Table of Young's modulus, volume per atom, bulk modulus and elastic constant C33, calculated with PET-MAD-S 1.6 in UPET 0.3.1, covering 16 crystals that contain arsenic.

| crystal | Young's modulus (GPa) | volume per atom (Å³) | bulk modulus (GPa) | C33 (GPa) |
|---|---|---|---|---|
| KSn2As2 (R-3m) | 46.7 | 28.140 | 37 | 60.41 |
| Al2GaSb2As (I-4m2) | 81.0 | 27.007 | 55 | 84.29 |
| GaInBiAs (R3m) | 65.6 | 30.163 | 47 | 93.80 |
| AlGa2SbAs2 (I-4m2) | 93.8 | 24.784 | 62 | 94.88 |
| LuCdCuAs2 (P3m1) | 66.7 | 21.504 | 66 | 108.72 |
| GaIn4As5 (R3m) | 68.9 | 27.319 | 56 | 109.93 |
| Al2GaIn2As5 (R3m) | 83.7 | 25.057 | 62 | 123.55 |
| Al3Ga2As5 (R3m) | 99.9 | 22.877 | 67 | 136.92 |
| BeGeAs2 (R3m) | 118.4 | 19.975 | 67 | 141.41 |
| Ga2InB2As5 (I-4m2) | 130.5 | 19.766 | 82 | 153.63 |
| PdPtSbAs (P3m1) | 65.5 | 19.308 | 110 | 162.43 |
| NbAs (I4_1md) | 217.4 | 17.556 | 155 | 198.23 |
| InPt6As (P4/mmm) | 106.3 | 15.797 | 187 | 229.33 |
| ZrHf2AsC (R3m) | 161.8 | 17.801 | 123 | 240.15 |
| HfTiAsC (P3m1) | 208.4 | 14.564 | 147 | 304.30 |
| AlB3AsP3 (P3m1) | 222.1 | 14.111 | 119 | 334.53 |

Of all entries, AlB3AsP3 shows the highest elastic constant C33 (334.53 GPa) and KSn2As2 the lowest (60.41 GPa). Most crystals with a higher elastic constant C33 have a smaller volume per atom, but the trend is not strict. GaIn4As5 goes against this: its elastic constant C33 is higher than that of AlGa2SbAs2 (109.93 GPa against 94.88 GPa), yet its volume per atom of 27.319 Å³ is larger than the 24.784 Å³ of AlGa2SbAs2. Averaged over the 7 crystals that contain gallium, the elastic constant C33 is 113.86 GPa. The remaining crystals average 197.72 GPa.